The density, transverse speed of sound and elastic constant C12 of 13 crystals of the Cu3Au type are shown below. They were computed with CP2K at the LDA level.

| crystal | density (g/cm³) | transverse speed of sound (km/s) | C12 (GPa) |
|---|---|---|---|
| YGa3 | 6.840 | 2.58 | 50 |
| YSn3 | 7.605 | 1.71 | 61 |
| YPb3 | 11.160 | 1.13 | 58 |
| ZrNi3 | 9.088 | 2.92 | 171 |
| YAl3 | 3.873 | 4.23 | 38 |
| CaCd3 | 6.878 | 1.74 | 44 |
| La3Pb | 8.395 | 1.69 | 38 |
| YIn3 | 7.833 | 2.03 | 51 |
| Ti3Hg | 8.677 | 2.49 | 115 |
| Ag3Hg | 12.664 | 1.55 | 115 |
| CaPb3 | 10.092 | 1.44 | 38 |
| CaTl3 | 10.357 | 1.25 | 36 |
| La3Mg | 5.739 | 1.84 | 25 |

- Most crystals with a higher density show a lower transverse speed of sound.
- ZrNi3 and CaCd3 are an exception. ZrNi3 has the higher density (9.088 g/cm³ against 6.878 g/cm³). Yet its transverse speed of sound is higher, at 2.92 km/s against 1.74 km/s.
- Of the crystals in the table, Ag3Hg has the highest density, at 12.664 g/cm³. YAl3 has the lowest, at 3.873 g/cm³.